The table below holds the band gap, ionisation energy and electron affinity for 7 films with (10-11) faces. All values are computed with HSE06 in VASP 6.6.1. The structures used here had already been relaxed with PBEsol.

```
crystal,crystal structure,film,band gap (eV),ionisation energy (eV),electron affinity (eV)
Na3Sb(10-11),P6_3/mmc,8.3 Å,0.8,3.09,2.27
Ge(10-11),P6_3/mmc,"7.7 Å, H-capped",1.7,4.89,3.21
TiO2(10-11),P6_222,7.8 Å,5.1,8.97,3.88
Mg3P2(10-11),P-3m1,12.5 Å,2.1,6.02,3.89
SiO2(10-11),–,"14 Å, O at the surface",3.9,8.10,4.17
Si6SO11(10-11),–,"14 Å, S at the surface",2.4,7.25,4.86
Ag6TeO6(10-11),R-3,10.0 Å,1.2,6.30,5.12
```

Crystals with a higher ionisation energy mostly have a larger band gap as well. Against this tendency, the band gap of Ag6TeO6(10-11) (1.2 eV) is smaller than that of Ge(10-11) (1.7 eV), although Ag6TeO6(10-11) has a higher ionisation energy (6.30 eV against 4.89 eV).